Results for films with (100) faces: band gap, surface energy and ionisation energy

The table below lists the band gap, surface energy and ionisation energy of 12 films with (100) faces, as they were calculated with r2SCAN in GPAW.

```
crystal         crystal structure    film  band gap (eV)  surface energy (J/m²)  ionisation energy (eV)
NaSbO3(100)                  Pnma   8.2 Å            1.6                    1.4                     6.5
SiGeO4(100)                  Cmmm  15.2 Å            3.6                    1.4                     8.3
HfSnO4(100)                  C2/m  15.8 Å            2.5                    1.4                     6.2
GeSnO4(100)                 I-4m2   3.9 Å            2.9                    0.9                     8.0
HfTiO4(100)                  Pmma   3.9 Å            3.2                    0.9                     7.4
TaAlO4(100)                  C2/m   5.8 Å            4.8                    0.8                     8.0
BaCdPF(100)                P4/nmm  10.9 Å            1.2                    0.7                     3.7
Cd2SeS(100)                P4/nmm   8.0 Å            1.1                    0.4                     5.6
KCdSb(100)                 P4/nmm   4.8 Å            0.9                    0.4                     3.0
CdHgS2(100)                Pmn2_1  12.7 Å            1.5                    0.3                     6.0
Mg5Te3Se2(100)               C2/m   4.6 Å            2.1                    0.3                     5.6
KH2N(100)                P4_2/ncm   5.0 Å            2.6                    0.1                     3.6
```

Among the crystals of the table, SiGeO4(100) had the highest ionisation energy, at 8.3 eV, and KCdSb(100) the lowest, at 3.0 eV. As a tendency, the band gap increased along with the ionisation energy across the table. This did not hold for CdHgS2(100) and KH2N(100). The ionisation energy of CdHgS2(100) was higher (6.0 eV against 3.6 eV), while its band gap was smaller (1.5 eV against 2.6 eV). Crystals that contain oxygen, of which there were 6, had a mean ionisation energy of 7.4 eV, compared with 4.6 eV for all others.